GPAW was used to calculate volume per atom, formation energy and density at the PBE+D3(BJ) level for 20 crystals of space group P3m1, and the table reports the values obtained.

| crystal | volume per atom (Å³) | formation energy (eV/atom) | density (g/cm³) |
|---|---|---|---|
| GePbCS | 20.06 | 0.40 | 6.704 |
| GePbCO | 16.09 | −0.05 | 7.941 |
| CuSbPI | 23.31 | −0.06 | 6.113 |
| Ga2Hg2TeSe3 | 26.99 | −0.12 | 6.960 |
| CdHgAsCl | 29.94 | −0.27 | 5.871 |
| GaCuSb2Se5 | 22.31 | −0.27 | 6.380 |
| InCuBi2Se5 | 24.48 | −0.33 | 7.471 |
| Al2Ag2Se3S | 23.72 | −0.38 | 4.714 |
| ZrSn4TeSe9 | 25.74 | −0.53 | 6.039 |
| MgCdAsCl | 27.67 | −0.56 | 3.707 |
| GaIn3Se2S2 | 26.46 | −0.56 | 4.991 |
| ReW3Se4S4 | 18.43 | −0.63 | 8.874 |
| ZnCdSeS | 23.77 | −0.67 | 5.045 |
| TiPtSe3S | 20.11 | −0.79 | 7.046 |
| TiW3Se5S3 | 19.10 | −0.80 | 7.899 |
| Nb2TeSe2S | 21.54 | −0.82 | 6.469 |
| Nb2Mo2Se5S3 | 19.47 | −0.87 | 6.174 |
| ZrSnSe3S | 24.29 | −0.94 | 5.456 |
| TaNb3Se4S4 | 19.93 | −1.01 | 6.275 |
| TaW2MoS8 | 17.69 | −1.02 | 7.049 |

Crystals with a larger volume per atom mostly have a lower density. The tendency does not hold for InCuBi2Se5 compared with Nb2Mo2Se5S3. Although the volume per atom of InCuBi2Se5 is larger (24.48 Å³ against 19.47 Å³), its density, 7.471 g/cm³, is higher than the 6.174 g/cm³ of Nb2Mo2Se5S3.

InCuBi2Se5 has the larger volume per atom, yet the higher density. This follows from its mean atomic mass of 110 u, compared with 72 u for Nb2Mo2Se5S3: the gain in mass exceeds the gain in volume. The highest density in the table belongs to ReW3Se4S4 (8.874 g/cm³), the lowest to MgCdAsCl (3.707 g/cm³). Mean density: 7.941 g/cm³ for the 3 crystals that contain tungsten, 6.080 g/cm³ for the remaining crystals.